# Exercise: electron affinity, surface energy and band gap for films with (11-20) faces

This exercise uses 13 films with (11-20) faces. Their electron affinity, surface energy and band gap come from calculations with PBEsol in GPAW.

| crystal | crystal structure | film | electron affinity (eV) | surface energy (J/m²) | band gap (eV) |
|---|---|---|---|---|---|
| ScBN2(11-20) | P3m1 | 9.1 Å | 1.499 | -1.609 | 1.117 |
| Y2ScAlO6(11-20) | R-3 | 10.9 Å | 2.261 | 1.246 | 3.770 |
| MgO(11-20) | P6_3/mmc | 7.0 Å | 2.295 | 1.243 | 3.057 |
| MgZn3S4(11-20) | P3m1 | 3.8 Å | 3.213 | 0.434 | 3.205 |
| Cd2AsI(11-20) | R3m | 4.5 Å | 3.447 | 0.188 | 2.121 |
| AlCuTe2(11-20) | R-3m | 7.9 Å | 3.559 | 0.436 | 1.579 |
| GaAlSb2(11-20) | P3m1 | 4.3 Å | 3.869 | 0.489 | 1.385 |
| CdPbTeSe(11-20) | R3m | 8.5 Å | 3.967 | 0.304 | 0.833 |
| MgCdSe2(11-20) | P3m1 | 8.5 Å | 4.012 | 0.379 | 2.024 |
| Ge2SnTe2Se(11-20) | P3m1 | 8.3 Å | 4.115 | 0.341 | 0.579 |
| ZnSiBiAs(11-20) | R3m | 4.2 Å | 4.222 | 0.501 | 0.730 |
| ZnSiP2(11-20) | R3m | 3.8 Å | 4.353 | 0.582 | 1.512 |
| In2SbAs(11-20) | R3m | 6.7 Å | 4.555 | 0.498 | 0.208 |

The band gap and the electron affinity mostly move in opposite ways. A crystal with a larger band gap usually has a smaller electron affinity. Not every pair follows the trend. Take Cd2AsI(11-20) and ScBN2(11-20), with a band gap of 2.121 eV and 1.117 eV. The electron affinity values are 3.447 eV and 1.499 eV. So the electron affinity of Cd2AsI(11-20) is larger, against the trend. On average, the band gap is 2.762 eV for the crystals that contain magnesium, of which there are 3. It is 1.383 eV for the rest. Y2ScAlO6(11-20) has the largest band gap in the table, 3.770 eV. The smallest band gap belongs to In2SbAs(11-20), with 0.208 eV.